### Formation energy, volume per atom and minimum direct gap of crystals of three elements

Each row of the table is one of 12 crystals of three elements, and the columns give the formation energy, volume per atom and minimum direct gap. These numbers were not measured but calculated, with PBE in Quantum ESPRESSO.

```
crystal	structure	formation energy (eV/atom)	volume per atom (Å³)	minimum direct gap (eV)
Al2SiO5	P-1	-2.90	9.52	5.488
HfSiO4	I4_1/a	-3.11	9.96	5.060
ZrHfO4	Pban	-3.45	11.44	4.411
HfSnO4	P2_1/c	-2.49	12.66	2.370
LaLuO3	I4/mcm	-3.44	14.47	3.035
AlPO4	P2_1	-2.62	16.17	5.536
KLiO	half-Heusler	-1.04	16.68	2.596
Rb3TiF7	P4/mbm	-3.20	18.92	3.257
BaCu2Se2	I4/mmm	-0.85	21.88	0.450
Ga5As4P	I-4	-0.37	23.12	0.425
Cd7Se2S5	R3m	-0.63	27.16	0.542
SnPbCl4	R-3m	-1.11	28.79	3.155
```

The volume per atom and the formation energy tend to go together here. In most cases, a crystal whose volume per atom is larger also has a formation energy that is higher, although there can be exceptions. Rb3TiF7 does not follow this pattern. Its volume per atom of 18.92 Å³ is larger than the 12.66 Å³ of HfSnO4, yet its formation energy, -3.20 eV/atom, is lower than that of HfSnO4 (-2.49 eV/atom). Let us look at one more case that does not follow the pattern. For LaLuO3 the volume per atom is 14.47 Å³ and for Al2SiO5 it is 9.52 Å³, so LaLuO3 has the larger volume per atom. Even so, its formation energy of -3.44 eV/atom is lower than the value of -2.90 eV/atom for Al2SiO5. Taking the mean volume per atom over the 7 crystals that contain oxygen gives 12.99 Å³. For the remaining crystals, the mean is 23.97 Å³.